Films that contain sodium: band gap, ionisation energy, mean nearest-neighbour distance and surface energy

Below are 8 films that contain sodium. For each one the band gap, ionisation energy, mean nearest-neighbour distance and surface energy were calculated with PBE, using VASP 6.6.1.

```
crystal,crystal structure,film,band gap (eV),ionisation energy (eV),mean nearest-neighbour distance (Å),surface energy (J/m²)
Na2InCuP2(001),P-4m2,7.1 Å,0.2,2.2,2.7656,0.240
NaMgAs(001),P4/nmm,7.2 Å,1.0,3.0,2.9016,0.262
KNaTe(001),Pnma,14.1 Å,1.8,3.5,3.2111,0.266
NaLuO2(001),I4_1/amd,10.1 Å,2.9,4.3,2.2060,0.812
Na2Te(010),Pnma,7.2 Å,1.6,4.5,3.0289,0.315
NaBiS2(100),Fdd2,10.2 Å,1.0,4.9,2.6862,0.475
NaYbS2(11-20),R-3m,7.8 Å,2.6,5.1,2.6331,0.786
NaBiF4(11-20),R-3m,4.1 Å,4.4,6.9,2.2237,0.208
```

Crystals with a larger band gap mostly have a higher ionisation energy as well. The trend has exceptions. One is KNaTe(001). Its band gap is 1.8 eV, above the 1.0 eV of NaBiS2(100). But its ionisation energy, 3.5 eV, is lower than the 4.9 eV of NaBiS2(100).